Table: mean nearest-neighbour distance, band gap and formation energy for crystals of space group Pnma

We calculate mean nearest-neighbour distance, band gap and formation energy for 15 crystals of space group Pnma with r2SCAN, using VASP, and list them below.

```
crystal  mean nearest-neighbour distance (Å)  band gap (eV)  formation energy (eV/atom)
HfSi                                    2.58            0.0                       −0.85
InPd2                                   2.74            0.0                       −0.56
TaNiB2                                  2.01            0.0                       −0.66
TaSi                                    2.50            0.0                       −0.42
NbIrSi                                  2.49            0.0                       −0.94
FeB2                                    1.83            0.5                       −0.13
CuAgS                                   2.32            0.7                       −0.19
BiSeCl                                  2.81            2.0                       −0.76
YCrO3                                   2.04            2.0                       −3.24
NaSbO3                                  2.04            2.1                       −1.81
CaTiO3                                  2.04            2.8                       −3.49
AlGaO3                                  1.83            3.6                       −2.54
NaZnF3                                  2.07            4.6                       −2.79
PbF2                                    2.44            4.7                       −2.58
SrHfO3                                  2.17            4.8                       −3.75
```

The 3 crystals that contain silicon have a mean band gap of 0.0 eV, the rest 2.3 eV. Across the table, band gaps and formation energies mostly move in opposite directions. Not every pair follows the rule. The band gap of CuAgS is larger than that of HfSi, 0.7 eV against 0.0 eV, yet its formation energy, −0.19 eV/atom, is higher than that of HfSi, −0.85 eV/atom. FeB2 and InPd2 likewise go against the tendency. The band gap of FeB2 is larger (0.5 eV against 0.0 eV), while its formation energy is higher (−0.13 eV/atom against −0.56 eV/atom for InPd2).